A table of formation energy, volume per atom and maximum zone-centre phonon frequency without LO shift for crystals with the rock-salt structure

Below you will find 10 crystals with the rock-salt structure. Their formation energy, volume per atom and maximum zone-centre phonon frequency without LO shift were calculated with SevenNet-l3i5, and SevenNet was the program used. Strictly speaking, the mean atomic mass is not a result of these calculations but a value that follows from the formula.

```
crystal  formation energy (eV/atom)  volume per atom (Å³)  mean atomic mass (u)  max. phonon at Γ, no LO shift (cm⁻¹)
NbC                          -0.527                 11.43                 52.46                                456.63
LaS                          -2.175                 25.40                 85.48                                244.60
TaC                          -0.625                 11.25                 96.48                                495.04
SnC                           1.229                 13.71                 65.36                                326.83
CdO                          -1.020                 13.71                 64.20                                239.62
YN                           -1.720                 14.90                 51.46                                228.71
SiC                           0.478                  8.31                 20.05                                249.48
SrSe                         -2.063                 31.27                 83.30                                118.47
LaN                          -1.366                 18.69                 76.46                                131.66
BiTe                         -0.079                 34.47                168.29                                 53.06
```

One trend stands out: when the maximum zone-centre phonon frequency without LO shift is higher, the volume per atom is in most cases smaller. Looking closely, NbC and SiC do not fit the pattern. The maximum zone-centre phonon frequency without LO shift is 456.63 cm⁻¹ for NbC and 249.48 cm⁻¹ for SiC, while the volume per atom is 11.43 Å³ for NbC and 8.31 Å³ for SiC, so the volume per atom of NbC is larger.